**The minimum optical phonon frequency and mean nearest-neighbour distance of crystals of four elements**

Calculations with SevenNet-0 in SevenNet supplied the minimum optical phonon frequency and mean nearest-neighbour distance for the 9 crystals of four elements listed here. The mean atomic mass is included for reference. It depends only on the formula and not on any calculation.

| crystal | structure | min. optical phonon at Γ (cm⁻¹) | mean atomic mass (u) | mean nearest-neighbour distance (Å) |
|---|---|---|---|---|
| FeCoNiPd | Pmmm | 103.50 | 69.97 | 2.5315 |
| AlGa2In2As5 | R3m | 30.66 | 77.07 | 2.5221 |
| Ba3ZrHf2O9 | P4/mmm | 63.82 | 66.95 | 2.2764 |
| Y2PtSnO6 | R-3 | -57.69 | 58.76 | 2.1466 |
| Nb2CrCN2 | Imm2 | 69.23 | 46.31 | 2.1215 |
| YAlIn2N4 | P3m1 | 56.58 | 50.19 | 2.0964 |
| ZrTiSn2O6 | P4mm | -51.79 | 47.25 | 2.0144 |
| HfSiSn2O8 | Pmmm | -42.02 | 47.67 | 1.9697 |
| Li2NbAsO6 | R3 | 109.11 | 27.77 | 1.9324 |

Knowing the minimum optical phonon frequency of one of these crystals says little about its mean atomic mass. Of all the entries, Li2NbAsO6 shows the highest minimum optical phonon frequency and Y2PtSnO6 the lowest: 109.11 cm⁻¹ against -57.69 cm⁻¹. Those 3 crystals that contain tin average -50.50 cm⁻¹ in minimum optical phonon frequency, while the remaining ones average 72.15 cm⁻¹.

In the table of phonon frequencies, a negative value stands for an imaginary frequency. Its presence means that the structure is not stable in this form.